For 8 crystals that contain palladium, the following table gives the bulk modulus, volume per atom and Young's modulus as calculated with MACE-MPA-0 in MACE.

```
crystal,structure,bulk modulus (GPa),volume per atom (Å³),Young's modulus (GPa)
Mn2Fe2Co2PdPt,R3m,136.96,13.3,151
FeNiPdPt,P4/mmm,199.14,13.8,232
Co2PdIrSi8,P2/m,171.88,14.3,116
Pd5Pt3Si4,P3m1,151.03,15.4,142
MnPd3,Cu3Au type,141.15,15.4,149
CaCoPdAs2,I-4m2,72.57,18.0,63
LiPdSn2,Heusler,66.85,19.8,36
LaInPd,P-62m,64.84,24.6,72
```

The volume per atom ranges from 13.3 Å³ for Mn2Fe2Co2PdPt to 24.6 Å³ for LaInPd. Where the Young's modulus is higher, the volume per atom is mostly smaller. MnPd3 and Co2PdIrSi8 go against this tendency: MnPd3 has the higher Young's modulus (149 GPa against 116 GPa), yet its volume per atom is larger (15.4 Å³ against 14.3 Å³). Averaged over the 3 crystals that contain platinum, the volume per atom is 14.2 Å³, compared with 18.4 Å³ for the rest.